**Calculated densities of states near the Fermi level for crystals of the NiAs type**

Table of densities of states near the Fermi level, calculated with WC in Elk, covering 9 crystals of the NiAs type. The crystal structures used here come from relaxations done with PBEsol. Mean atomic mass comes straight from the formula, not from the calculations.

| crystal | DOS within 0.2 eV of the Fermi level (states/eV per atom) | mean atomic mass (u) |
|---|---|---|
| LiB | 0.16 | 8.9 |
| SiC | 0.12 | 20.0 |
| GeSn | 0.51 | 95.7 |
| NbN | 0.20 | 53.5 |
| PtPb | 0.49 | 201.1 |
| CoB | 0.19 | 34.9 |
| InSn | 0.53 | 116.8 |
| CrTe | 0.73 | 89.8 |
| WP | 0.37 | 107.4 |

Of all entries, CrTe shows the highest density of states near the Fermi level (0.73 states/eV per atom) and SiC the lowest (0.12 states/eV per atom). Most crystals with a higher density of states near the Fermi level have a higher mean atomic mass too, but the trend is not strict. The trend fails for CrTe and PtPb. Although the density of states near the Fermi level of CrTe is higher (0.73 states/eV per atom, against 0.49 states/eV per atom), its mean atomic mass is lower, at 89.8 u against 201.1 u.